Mean nearest-neighbour distance, lattice parameter c and formation energy for a set of crystals of space group Ima2

Each row of the table below is one of 6 crystals of space group Ima2. The columns give the mean nearest-neighbour distance, lattice parameter c and formation energy, which we calculated with PBE+D3 in CP2K 2026.2.

| crystal | mean nearest-neighbour distance (Å) | c (Å) | formation energy (eV/atom) |
|---|---|---|---|
| MgSnN2 | 2.049 | 5.71 | 0.062 |
| Sr2In2O5 | 2.192 | 5.92 | -2.154 |
| In2Pb2O5 | 2.198 | 6.00 | -1.274 |
| Ba2In2O5 | 2.244 | 6.05 | -2.095 |
| BaSrHgBi2 | 3.197 | 7.36 | -0.689 |
| MgSnSb2 | 2.987 | 8.42 | -0.075 |

The mean nearest-neighbour distance and the lattice parameter c tended to move together. Crystals whose mean nearest-neighbour distance was larger mostly had a lattice parameter c that was larger. The trend breaks for BaSrHgBi2 and MgSnSb2. Although the mean nearest-neighbour distance of BaSrHgBi2 is larger (3.197 Å, compared with 2.987 Å for MgSnSb2), the lattice parameter c of BaSrHgBi2 is smaller (7.36 Å, compared with 8.42 Å). Looking down the mean nearest-neighbour distance column, we found the largest value for BaSrHgBi2 (3.197 Å) and the smallest for MgSnN2 (2.049 Å).